## Crystals of space group P4/mmm that contain palladium: calculated bulk modulus, entropy at 298 K, Grüneisen parameter and heat capacity at 300 K

The table below lists the bulk modulus, entropy at 298 K, Grüneisen parameter and heat capacity at 300 K of 11 crystals of space group P4/mmm that contain palladium. All values were calculated with PET-OMAD-S in UPET.

| crystal | bulk modulus (GPa) | entropy at 298 K (J/(K·mol of atoms)) | Grüneisen parameter at 300 K | isobaric heat capacity at 300 K (J/(K·mol of atoms)) |
|---|---|---|---|---|
| PdIr | 276 | 34.8 | 3.1 | 24 |
| PdRu | 262 | 32.7 | 2.8 | 24 |
| PdRh | 246 | 32.8 | 2.8 | 24 |
| PdPt | 238 | 37.1 | 2.8 | 25 |
| VPd | 208 | 29.9 | 2.1 | 24 |
| TaPd | 194 | 37.3 | 2.5 | 25 |
| AuPd | 177 | 40.0 | 2.6 | 25 |
| AgPd | 148 | 37.5 | 2.2 | 25 |
| LiScPd2 | 103 | 31.7 | 1.7 | 23 |
| Hg2Pd | 83 | 50.0 | 1.7 | 25 |
| K2PdBr4 | 12 | 46.8 | 1.4 | 26 |

The highest bulk modulus in the table belongs to PdIr, with 276 GPa, and the lowest bulk modulus to K2PdBr4, with 12 GPa. Looking down the table, one sees that the Grüneisen parameter mostly follows the bulk modulus: crystals with a higher bulk modulus usually have a larger Grüneisen parameter. A comparison of VPd with AuPd runs against this tendency: VPd has a higher bulk modulus (208 GPa against 177 GPa), and yet its Grüneisen parameter, 2.1, is smaller than the 2.6 of AuPd.